Defect formation energy and outward shift of the neighbours across point defects in crystals that contain silicon

The table below lists the defect formation energy and outward shift of the neighbours of 7 point defects in crystals that contain silicon, calculated with SevenNet-0 in SevenNet.

| crystal | crystal structure | defect | defect formation energy (eV) | mean outward shift of neighbours (Å) |
|---|---|---|---|---|
| SiSn | Imm2 | Si-on-Sn antisite (site 3 of 3), cell of 30 atoms | -0.562 | -0.20 |
| Si5Ge | Imm2 | Si-on-Ge antisite, cell of 30 atoms | 0.009 | -0.05 |
| NiPtSi2 | Pmc2_1 | Si vacancy (next to 4 Ni, 2 Pt and 2 Si), cell of 31 atoms | 1.052 | 0.04 |
| SiGeSnN4 | Pm | Sn-on-Ge antisite (site 1 of 2), cell of 28 atoms | 1.389 | 0.15 |
| Y3Si2F | P-4m2 | Y vacancy (16-fold site), cell of 23 atoms | 2.457 | -0.11 |
| SiGeSn2O8 | C2/m | O vacancy (next to 1 Ge and 2 Sn), cell of 35 atoms | 3.932 | -0.05 |
| SiSnC2 | P3m1 | C-on-Si antisite (site 1 of 3), cell of 36 atoms | 5.349 | -0.29 |

Within this table there is no discernible connection between the outward shift of the neighbours and the defect formation energy. The defects are neutral, and their energies refer to atoms exchanged with the pure elements.